## Summary of band gap, formation energy, effective hole mass and effective electron mass in crystals that contain oxygen

Using VASP 6.6.1 with LDA, we computed band gap, formation energy, effective hole mass and effective electron mass for 7 crystals that contain oxygen. The values follow.

| crystal | band gap (eV) | formation energy (eV/atom) | hole mass (mₑ) | electron mass (mₑ) |
|---|---|---|---|---|
| La2LuAlO6 (C2/m) | 3.73 | -3.776 | 1.33 | 1.1 |
| RbKSn2O3 (R-3m) | 0.82 | -1.694 | 0.16 | 0.2 |
| BaCaHfTiO6 (I-4) | 2.75 | -3.633 | 1.20 | 1.8 |
| Sc2AlGaO6 (P-6m2) | 3.33 | -3.397 | 1.10 | 0.6 |
| ZrSnO3 (cubic perovskite) | 1.69 | -2.669 | 0.37 | 0.2 |
| GaNO4 (P3_121) | 4.04 | -0.973 | 2.52 | 0.5 |
| Si3SnO8 (C2) | 3.48 | -2.737 | 3.28 | 0.7 |

A larger effective electron mass mostly goes with a lower formation energy. This does not hold for GaNO4 and ZrSnO3. Although GaNO4 has the larger effective electron mass (0.5 mₑ against 0.2 mₑ), its formation energy of -0.973 eV/atom is higher than the -2.669 eV/atom of ZrSnO3.